The table gives the mean nearest-neighbour distance and surface energy calculated for 15 films that contain oxygen. The calculations were performed with UPET at the PET-MAD-S 1.6 level.

| crystal | crystal structure | film | mean nearest-neighbour distance (Å) | surface energy (J/m²) |
|---|---|---|---|---|
| MgTa2O6(001) | P4_2/mnm | 13.8 Å | 1.924 | 2.295 |
| HfWO4(001) | P2_1 | 5.2 Å | 1.962 | 2.293 |
| Na3In2CoO6(010) | C2/m | 4.7 Å | 2.066 | 1.521 |
| In2O3(0001) | R-3c | 4.9 Å | 2.027 | 1.433 |
| HfGeO4(001) | P2/c | 9.9 Å | 1.903 | 1.250 |
| ZrO2(100) | P4_2/nmc | 7.2 Å | 2.022 | 1.199 |
| SiGeO4(110) | C222_1 | 15.2 Å | 1.637 | 1.101 |
| SrCuO2(001) | Cmcm | 5.9 Å | 2.012 | 1.070 |
| SiO2(100) | P4_12_12 | 5.1 Å | 1.621 | 0.800 |
| Li2SnO3(100) | Cmc2_1 | 10.1 Å | 1.908 | 0.719 |
| YBiO3(11-20) | P3m1 | 7.5 Å | 2.149 | 0.644 |
| Ba4P2O(110) | Cmce | 13.0 Å | 2.815 | 0.625 |
| V2Cd2O7(110) | C2/m | 5.5 Å | 1.792 | 0.588 |
| SrWO4(001) | I4_1/a | 11.8 Å | 1.911 | 0.544 |
| VTlO3(010) | Pbcm | 21.9 Å | 1.891 | 0.270 |

Within this set, the mean nearest-neighbour distance and the surface energy appear to be unrelated.